### Calculated volume per atom and maximum zone-centre phonon frequency without LO shift of crystals that contain lithium

We calculated the volume per atom and maximum zone-centre phonon frequency without LO shift of 8 crystals that contain lithium with PBE, using CP2K. The results are collected in the table.

```
crystal    structure  volume per atom (Å³)  max. phonon at Γ, no LO shift (cm⁻¹)
LiYTe2           R3m                  37.4                                276.57
LiCd2Pt      Heusler                  17.7                                294.40
Li3Bi          Fm-3m                  19.5                                317.33
LiGaAuPt       F-43m                  15.6                                331.04
LiAu       NiAs type                  19.1                                333.41
LiGa2Ru      Heusler                  14.1                                384.17
LiAu2      CdI2 type                  16.5                                397.90
Li2TaNbO6     P4/mmm                  12.3                                885.94
```

If one sorts the crystals by maximum zone-centre phonon frequency without LO shift, the volume per atom mostly moves the other way: a higher maximum zone-centre phonon frequency without LO shift tends to come with a smaller volume per atom. One exception is Li3Bi. Its maximum zone-centre phonon frequency without LO shift is higher than that of LiCd2Pt (317.33 cm⁻¹ against 294.40 cm⁻¹), and still its volume per atom, at 19.5 Å³, is larger than that of LiCd2Pt, at 17.7 Å³. The volume per atom ranges from 12.3 Å³ for Li2TaNbO6 to 37.4 Å³ for LiYTe2.